So we have 9 crystals that contain selenium. For each, the table shows the isotopically pure lattice thermal conductivity at 300 K, band gap, transverse speed of sound and volume per atom, calculated with PBEsol. The code was VASP 6.6.1.

| crystal | structure | lattice thermal conductivity at 300 K, single isotopes (W/(m K)) | band gap (eV) | transverse speed of sound (km/s) | volume per atom (Å³) |
|---|---|---|---|---|---|
| Mg2Zn2CdSe5 | I-4m2 | 6.8 | 1.36 | 2.0 | 24.99 |
| KLiSe | P4/nmm | 3.7 | 2.58 | 2.4 | 23.80 |
| Li8SeS3 | Pm-3m | 8.2 | 2.92 | 3.9 | 15.66 |
| Na4SeS | Pmmn | 2.9 | 2.10 | 2.7 | 24.25 |
| MgZn3Se4 | P3m1 | 11.4 | 1.39 | 2.2 | 23.30 |
| Li6SeS2 | I4/mmm | 8.2 | 2.99 | 3.8 | 15.86 |
| Zn2CdSeS2 | I-4m2 | 12.8 | 1.25 | 2.3 | 22.05 |
| K6SeS2 | I4/mmm | 2.2 | 2.23 | 2.2 | 34.25 |
| InCuSe2 | P3m1 | 5.1 | 0.00 | 1.8 | 24.09 |

Put the band gap next to the transverse speed of sound. Mostly, when one goes up, so does the other. The trend isn't perfect. Compare MgZn3Se4 with Zn2CdSeS2. Band gap: 1.39 eV and 1.25 eV. Transverse speed of sound: 2.2 km/s and 2.3 km/s. So MgZn3Se4 has the larger band gap, but its transverse speed of sound is lower.